Distance to the site's neighbours, change in volume per atom and substitution energy for arsenic-doped crystals that contain silicon

The table lists distance to the site's neighbours, change in volume per atom and substitution energy for 14 arsenic-doped crystals that contain silicon, calculated with PET-MAD-S 1.6 in UPET 0.3.1.

\begin{tabular}{lrrrrr}
\hline
crystal & crystal structure & defect & mean distance to neighbours (Å) & change in volume (\%) & substitution energy (eV) \\
\hline
Y5Si3 & P6\_3/mcm & As-doped, cell of 32 atoms & 3.23 & -0.360 & -1.43 \\
PtSi & Pnma & As-doped, cell of 32 atoms & 2.70 & 0.860 & 1.05 \\
SiGeSn & P3m1 & As-doped, cell of 24 atoms & 2.62 & 0.287 & -0.10 \\
Si5GeSn2 & R3m & As-doped, cell of 48 atoms & 2.58 & 0.425 & 0.19 \\
CaSiGe & R3m & As-doped, cell of 36 atoms & 2.57 & 0.028 & -0.55 \\
LaRuSi & P4/nmm & As-doped, cell of 24 atoms & 2.54 & 0.057 & -0.35 \\
NiSi & P2\_13 & As-doped, cell of 32 atoms & 2.52 & 1.769 & 1.32 \\
SiSn & Ama2 & As-doped, cell of 32 atoms & 2.50 & 0.637 & -0.59 \\
Si3Ge2SnC2 & Pmm2 & As-doped, +3\% biaxial strain in the (001) plane, cell of 32 atoms & 2.49 & 0.223 & -0.25 \\
Si3Ge2 & C2/m & As-doped, cell of 40 atoms & 2.47 & 0.068 & 0.24 \\
Si5Ge & Cm & As-doped, cell of 36 atoms & 2.45 & 0.228 & -0.04 \\
Si5Ge3 & R3m & As-doped, cell of 32 atoms & 2.44 & -0.016 & 0.20 \\
Si11Ge & C2 & As-doped, cell of 36 atoms & 2.43 & 0.159 & 0.10 \\
Si3Ge2C & Cm & As-doped, cell of 36 atoms & 2.41 & 4.021 & -0.94 \\
\hline
\end{tabular}

In this table the change in volume per atom and the substitution energy show no clear relation. Change in volume per atom ranges from −0.360 % for As-doped Y5Si3 to 4.021 % for As-doped Si3Ge2C.